### Computed ionisation energy and band gap for films that contain arsenic

The table lists 7 films that contain arsenic with their ionisation energy and band gap. All values come from LDA calculations run in GPAW 26.7.0 with local orbitals. The structures were relaxed beforehand. That was done with PBEsol.

| crystal | film | ionisation energy (eV) | band gap (eV) |
|---|---|---|---|
| Ga2AsP(110) | 8 Å, P at the surface | 5.4 | 1.1 |
| Si15As2N18(0001) | 7 Å, As at the surface | 5.3 | 1.2 |
| GaAs(110) | 8 Å, As at the surface | 5.1 | 1.0 |
| Ga5Sb3AsP(100) | 8 Å, P at the surface | 4.9 | 0.8 |
| Ga5Sb3AsN(100) | 8 Å, N at the surface | 4.8 | 0.8 |
| Ga5Sb3As2(100) | 8 Å, As at the surface | 4.8 | 0.8 |
| Ga2SbAs(110) | 8 Å, Sb at the surface | 4.5 | 0.5 |

- In the table, Ga2AsP(110) has the highest ionisation energy. That value is 5.4 eV. At the other end sits Ga2SbAs(110), with 4.5 eV.
- Put the band gap next to the ionisation energy. Where the band gap is larger, the ionisation energy is mostly higher as well.
- Si15As2N18(0001) and Ga2AsP(110) break the pattern. The band gap of Si15As2N18(0001) is larger: 1.2 eV against 1.1 eV. But its ionisation energy is lower: 5.3 eV against 5.4 eV.